Calculated elastic constant C11 and Debye temperature of 10 crystals of two elements are given below. Method: SevenNet-l3i5. Program: SevenNet.

```
crystal	C11 (GPa)	elastic Debye temperature (K)
InAs (rock salt)	103.1	209.5
TaO2 (Pa-3)	288.0	231.6
SrS (rock salt)	97.8	296.8
InP (wurtzite)	111.9	308.7
Co3Cu5 (P-6m2)	227.7	309.1
Ti3Co5 (Im-3m)	190.5	334.7
Ni2Pd (P-6m2)	268.6	357.8
VIr3 (Cu3Au type)	451.8	396.3
CeO2 (fluorite)	318.5	430.7
CoNi4 (I4/m)	328.0	493.5
```

Elastic constant C11 and Debye temperature tend to rise together: where elastic constant C11 is higher, Debye temperature is mostly higher. One exception: TaO2, with elastic constant C11 288.0 GPa, has a Debye temperature of 231.6 K, while Ti3Co5, with elastic constant C11 190.5 GPa, has 334.7 K. So TaO2 has the higher elastic constant C11 but its Debye temperature is lower. Debye temperature: maximum 493.5 K (CoNi4), minimum 209.5 K (InAs).